## Crystals that contain nitrogen, calculated Debye temperature, longitudinal speed of sound and elastic constant C33

The table lists the Debye temperature, longitudinal speed of sound and elastic constant C33 of 9 crystals that contain nitrogen, calculated with PET-MAD-S 1.6 in UPET. Unlike the other columns, the mean atomic mass needs no calculation beyond the formula.

\begin{tabular}{lrrrr}
\hline
crystal & elastic Debye temperature (K) & longitudinal speed of sound (km/s) & C33 (GPa) & mean atomic mass (u) \\
\hline
BaHfNCl (R3m) & 290 & 3.99 & 114.40 & 91.32 \\
Sc2VN3 (P-3m1) & 886 & 9.72 & 460.84 & 30.48 \\
YGaN2 (P-4m2) & 389 & 6.08 & 156.90 & 46.66 \\
ZrHf2NbN4 (P-6m2) & 591 & 6.57 & 535.75 & 74.64 \\
ZnSiN2 (P3m1) & 702 & 8.17 & 407.58 & 30.37 \\
ZnSiN2 (R-3m) & 721 & 8.25 & 540.03 & 30.37 \\
Li4IN (R-3m) & 367 & 4.76 & 67.67 & 28.11 \\
AlGaIn4N6 (P3m1) & 451 & 6.21 & 296.60 & 53.34 \\
ZrTi2MoN4 (R3m) & 634 & 7.67 & 361.23 & 42.37 \\
\hline
\end{tabular}

Elastic constant C33 ranges from 67.67 GPa for Li4IN to 540.03 GPa for ZnSiN2 (R-3m). Elastic constant C33 and longitudinal speed of sound tend to rise together in this table. ZrHf2NbN4 and ZnSiN2 (P3m1) do not fit. The elastic constant C33 is higher for ZrHf2NbN4 (535.75 GPa against 407.58 GPa), while the longitudinal speed of sound of ZrHf2NbN4 is lower (6.57 km/s against 8.17 km/s).